Lattice parameter a and density across a set of crystals with the Heusler structure

Here are the lattice parameter a and density I got for 11 crystals with the Heusler structure. All values were calculated in SevenNet 0.13.0 with SevenNet-0.

```
crystal	a (Å)	density (g/cm³)
LiSc2Rh	6.577	4.665
Al2CoRu	5.874	7.011
LiY2Pt	7.061	7.165
Mo2SiGe	6.191	8.190
MnGaNi2	5.794	8.265
MnNi2Sn	6.051	8.725
MnGaPd2	6.205	9.384
Al2CoIr	5.902	9.855
LiGa2Ir	6.103	9.893
FeCo2Pb	6.077	11.272
MnGaPt2	6.228	14.159
```

Of all the crystals in the table, LiY2Pt came out with the largest lattice parameter a, 7.061 Å, while MnGaNi2 came out with the smallest lattice parameter a, 5.794 Å. The lattice parameter a did not follow the density in any clear way here. Taking only the 3 crystals that contain lithium, I got a mean lattice parameter a of 6.580 Å. The others gave a mean of 6.040 Å.